For each of 14 crystals of space group P-6m2, the table gives the elastic constant C13 and mean nearest-neighbour distance, computed with MACE-MPA-0 using the MACE code.

| crystal | C13 (GPa) | mean nearest-neighbour distance (Å) |
|---|---|---|
| V3Fe3Sn2 | 62.82 | 2.53 |
| ScTi6Nb | 84.69 | 2.87 |
| CaMg4Zr | 24.27 | 3.01 |
| GaCo2Pt2Ge | 106.15 | 2.49 |
| Mn3Fe3GeSn | 34.56 | 2.54 |
| VPd4Ge | 96.29 | 2.58 |
| Ti3Fe3Sn2 | 66.95 | 2.63 |
| ZrWC2 | 230.86 | 2.20 |
| Ti4AlInO2 | 130.56 | 2.31 |
| LaGaGe | 42.25 | 2.76 |
| Hf4ZnPbC2 | 68.68 | 2.46 |
| CaMg4Mn | 16.17 | 3.00 |
| InAgPb2 | 29.38 | 2.98 |
| Co2NiRu | 118.14 | 2.51 |

As a loose trend, the elastic constant C13 is lower in those crystals whose mean nearest-neighbour distance is larger. The trend is not without exceptions. The mean nearest-neighbour distance of ScTi6Nb is larger than that of Mn3Fe3GeSn, 2.87 Å compared with 2.54 Å, but the elastic constant C13 of ScTi6Nb is higher: 84.69 GPa against 34.56 GPa. No crystal in the table has a mean nearest-neighbour distance above that of CaMg4Zr, which comes to 3.01 Å, and none falls below that of ZrWC2, at 2.20 Å.

Calculations of this type do not settle whether every crystal listed here can be made, and some of them are purely hypothetical.